This table gives lattice thermal conductivities at 300 K for 10 crystals that contain calcium. They were computed in VASP 6.6.1 at the r2SCAN level. Unlike the other columns, the mean atomic mass follows directly from each formula.

| crystal | structure | mean atomic mass (u) | lattice thermal conductivity at 300 K (W/(m K)) |
|---|---|---|---|
| CaAlBiO | P6_3mc | 73 | 3 |
| CaHgF4 | P4/nmm | 53 | 3 |
| CaHgF4 | P4/mmm | 53 | 3 |
| CaAlSbO | P6_3mc | 51 | 4 |
| Sr2CaTe3 | P-3m1 | 100 | 6 |
| Sr2CaS3 | P-3m1 | 52 | 8 |
| Sr2CaO3 | P-3m1 | 44 | 8 |
| CaAlAsO | P6_3mc | 39 | 10 |
| CaF2 | fluorite | 26 | 12 |
| CaIn2O4 | spinel | 48 | 15 |

Down one group, the lattice thermal conductivity at 300 K falls at each step: CaAlAsO 10 W/(m K), CaAlSbO 4 W/(m K), CaAlBiO 3 W/(m K). The lattice thermal conductivity at 300 K and the mean atomic mass tend to move in opposite directions: a higher lattice thermal conductivity at 300 K usually goes with a lower mean atomic mass.

Sr2CaTe3 and CaHgF4 (P4/nmm) go against this tendency. The lattice thermal conductivity at 300 K of Sr2CaTe3 is higher (6 W/(m K) against 3 W/(m K)), yet its mean atomic mass is higher: 100 u against 53 u. CaIn2O4 and CaAlAsO also break the tendency: CaIn2O4 has the higher lattice thermal conductivity at 300 K (15 W/(m K) against 10 W/(m K)), yet its mean atomic mass is higher (48 u against 39 u).